For this table I ran GPAW with PBE on 12 films with (110) faces and took their surface energy and net spin moment per atom from the output.

```
crystal	crystal structure	film	surface energy (J/m²)	net moment per atom (μB)
CoNi3B2(110)	Fmm2	5.4 Å	2.42	0.2
VCrO4(110)	I4_1md	4.6 Å	0.53	0.5
Cs2TlFeF6(110)	Fm-3m	9.9 Å	0.22	0.5
Ni(110)	fcc	3.7 Å	2.27	0.8
Mn3Si(110)	Fm-3m	6.0 Å	2.68	1.0
CoPt(110)	P4/mmm	11.4 Å	2.14	1.2
MnNiSb(110)	half-Heusler	8.4 Å	1.20	1.3
MnPtSb(110)	half-Heusler	4.4 Å	0.99	1.4
MnGa(110)	P4/mmm	3.8 Å	1.40	1.7
MnCo2Au(110)	Pmm2	6.4 Å	1.90	1.9
MnFeNi2(110)	P4/mmm	3.7 Å	2.03	2.1
Mn2NiAg(110)	P4/mmm	8.1 Å	1.33	2.1
```

Net spin moment per atom and surface energy don't seem to be connected here in any obvious way.